The table that follows gathers 10 films that contain titanium together with their density of states near the Fermi level and work function. The values are not measured but calculated, with LDA as implemented in GPAW 26.7.0. Before these calculations, I relaxed the structures with a different method, PBEsol.

| crystal | crystal structure | film | DOS within 0.2 eV of the Fermi level (states/eV per atom) | work function (eV) |
|---|---|---|---|---|
| TiPt(100) | Pmma | 13.7 Å | 1.0 | 4.4 |
| TiSi(001) | – | 10 Å, Si at the surface | 0.9 | 4.3 |
| TiZn3(111) | Cu3Au type | 8.9 Å | 0.8 | 4.4 |
| TiRu2WGe2(001) | – | 12 Å, W at the surface | 0.8 | 4.4 |
| TiCuRu(001) | – | 9 Å, Ru at the surface | 0.8 | 4.8 |
| TiSiGe(110) | Fdd2 | 4.2 Å | 0.7 | 4.7 |
| Ti2WO5(001) | – | 10 Å, W at the surface | 0.5 | 4.8 |
| TiPdSi2(100) | Pmn2_1 | 7.8 Å | 0.5 | 4.7 |
| TiRuGe(001) | – | 12 Å, Ti at the surface | 0.5 | 4.1 |
| TiTa2N3(001) | I4/mmm | 19.5 Å | 0.4 | 3.3 |

Of the crystals in the table, TiPt(100) has the highest density of states near the Fermi level, 1.0 states/eV per atom, and TiTa2N3(001) the lowest, 0.4 states/eV per atom. Between density of states near the Fermi level and work function the table shows no evident connection.